## Table of distance to the site's neighbours and change in volume per atom for point defects in crystals that contain silicon

Calculated distance to the site's neighbours and change in volume per atom are given here for 8 point defects in crystals that contain silicon. The method is PBEsol, and the program is VASP.

```json
[
  {"crystal": "RuSi", "crystal structure": "P2_13", "defect": "25% Al", "mean distance to neighbours (Å)": 2.69, "change in volume (%)": 0.84},
  {"crystal": "ZnCu2SiSe4", "crystal structure": "Pmn2_1", "defect": "25% Cd", "mean distance to neighbours (Å)": 2.63, "change in volume (%)": 1.45},
  {"crystal": "FeCo2Si", "crystal structure": "Heusler", "defect": "V-doped, cell of 32 atoms", "mean distance to neighbours (Å)": 2.42, "change in volume (%)": 0.50},
  {"crystal": "Si3Ge5", "crystal structure": "P3m1", "defect": "20% P", "mean distance to neighbours (Å)": 2.33, "change in volume (%)": -3.07},
  {"crystal": "ZrCo2Si2", "crystal structure": "I4/mmm", "defect": "Mn-doped, cell of 25 atoms", "mean distance to neighbours (Å)": 2.23, "change in volume (%)": 0.60},
  {"crystal": "ZrSiC2", "crystal structure": "P6_3mc", "defect": "25% Sc, +1% biaxial strain in the (0001) plane", "mean distance to neighbours (Å)": 2.17, "change in volume (%)": 0.20},
  {"crystal": "SiGe3O8", "crystal structure": "R-3", "defect": "Al-doped, cell of 24 atoms", "mean distance to neighbours (Å)": 1.94, "change in volume (%)": -0.29},
  {"crystal": "ZnSiO3", "crystal structure": "R3m", "defect": "8.33% N", "mean distance to neighbours (Å)": 1.81, "change in volume (%)": 0.07}
]
```

A larger change in volume per atom mostly goes with a larger distance to the site's neighbours. This is a tendency, not a strict rule. The tendency fails for ZrSiC2 with 25% Sc and Si3Ge5 with 20% P. The change in volume per atom is 0.20 % for ZrSiC2 with 25% Sc and -3.07 % for Si3Ge5 with 20% P. The distance to the site's neighbours is 2.17 Å for ZrSiC2 with 25% Sc and 2.33 Å for Si3Ge5 with 20% P, so that of ZrSiC2 with 25% Sc is smaller. The distance to the site's neighbours is largest for RuSi with 25% Al (2.69 Å). It is smallest for ZnSiO3 with 8.33% N (1.81 Å).